We ran PBE calculations in VASP for 12 films with (100) faces. The table gives the resulting ionisation energy and band gap for each of them.

```
crystal	crystal structure	film	ionisation energy (eV)	band gap (eV)
As2Te3(100)	C2/m	13.9 Å	4.8	0.519
Pb3TeSe2(100)	Immm	9.6 Å	4.6	0.804
In4SeS5(100)	C2	9.7 Å	6.0	0.825
AlGa3InP5(100)	–	9 Å, In at the surface	4.5	1.259
Rb2S3(100)	Cmc2_1	11.3 Å	4.4	1.390
ZnCd4Te5(100)	Imm2	6.9 Å	5.3	1.497
Nb2O5(100)	C2/m	6.5 Å	5.8	1.950
Ag2S(100)	Cmcm	4.6 Å	5.7	2.225
CaMgH4(100)	P2_1/m	11.5 Å	5.8	2.602
MgSiO3(100)	C2/m	20.8 Å	6.5	3.164
ZrSiO4(100)	I-4m2	3.8 Å	7.3	3.692
SiO2(100)	P4_2/mnm	4.2 Å	8.9	4.612
```

There is a general tendency for a higher ionisation energy to come with a larger band gap, with some exceptions. Not every crystal fits, though. Rb2S3(100) has a band gap of 1.390 eV against 0.519 eV for As2Te3(100), but its ionisation energy, at 4.4 eV, is lower than the 4.8 eV of As2Te3(100).

The ionisation energy spans from 4.4 eV for Rb2S3(100) up to 8.9 eV for SiO2(100). Of all the crystals, 3 contain silicon. Their mean ionisation energy is 7.6 eV, against 5.2 eV for the remaining ones.